### Crystals that contain nickel: maximum atomic spin moment and density of states near the Fermi level

The table lists the maximum atomic spin moment and density of states near the Fermi level of 10 crystals that contain nickel, calculated with r2SCAN+rVV10 in the unnamed plane-wave code. The calculations used structures relaxed at the PBEsol level.

| crystal | structure | max. spin moment of an atom (μB) | DOS within 0.2 eV of the Fermi level (states/eV per atom) |
|---|---|---|---|
| Ni3Pd4 | R-3m | 1.1 | 0.90 |
| CoNiRu | P2_1/m | 1.8 | 1.04 |
| MnFe4Ni5 | P2/m | 3.3 | 0.56 |
| FeNi | P4/mmm | 2.9 | 0.55 |
| AlCoNi2 | R-3m | 2.0 | 0.81 |
| NiPd | P4/mmm | 0.9 | 1.26 |
| FeNi2 | I4/mmm | 2.9 | 0.63 |
| Co2Ni2Cu | R-3m | 1.9 | 0.90 |
| GdNi5 | P6/mmm | 6.9 | 0.73 |
| Co2Ni2PdPt | P3m1 | 2.1 | 1.01 |

In most cases the maximum atomic spin moment is smaller where the density of states near the Fermi level is higher. GdNi5 deviates from this trend: its density of states near the Fermi level (0.73 states/eV per atom) exceeds that of FeNi (0.55 states/eV per atom), yet its maximum atomic spin moment (6.9 μB) is larger than that of FeNi (2.9 μB). NiPd has the highest density of states near the Fermi level in the table (1.26 states/eV per atom), and FeNi has the lowest density of states near the Fermi level (0.55 states/eV per atom). The density of states near the Fermi level averages 0.58 states/eV per atom over the 3 entries that contain iron and 0.95 states/eV per atom over all other entries.